# Summary of density and Young's modulus for crystals that contain tin

For 12 crystals that contain tin we calculated the density and Young's modulus with PBEsol, running VASP, and the results are summarised below. Calculations of this kind do not show whether all of these crystals can be made, and some exist only on paper.

| crystal | density (g/cm³) | Young's modulus (GPa) |
|---|---|---|
| SnP (P-3m1) | 5.02 | 47.2 |
| In2CdSnAs3P (Cm) | 5.43 | 68.7 |
| Be2SiSnSb4 (I-4) | 5.22 | 86.3 |
| MgCdSnS3 (P3m1) | 4.77 | 87.2 |
| SiSn (I2_12_12_1) | 4.58 | 92.4 |
| Si4GeSn3 (P-43m) | 4.41 | 101.1 |
| LiMgPdSn (F-43m) | 6.41 | 107.1 |
| HfNi2Sn (Heusler) | 11.59 | 149.8 |
| Na2SnTeO6 (R-3) | 5.50 | 182.8 |
| TiNiSn (half-Heusler) | 7.40 | 188.3 |
| Hf2NiPtSn2 (R3m) | 11.95 | 193.5 |
| Ba3HfSn2O9 (P-3m1) | 7.58 | 246.2 |

Hf2NiPtSn2 has the highest density in the table (11.95 g/cm³), and Si4GeSn3 the lowest density (4.41 g/cm³). Crystals with a higher Young's modulus tend to have a higher density as well.

Not every pair fits. Si4GeSn3 has a Young's modulus of 101.1 GPa and In2CdSnAs3P one of 68.7 GPa, yet the density of Si4GeSn3 (4.41 g/cm³) is lower than that of In2CdSnAs3P (5.43 g/cm³). The mean density is 10.37 g/cm³ for the 3 crystals that contain hafnium and 5.42 g/cm³ for the others.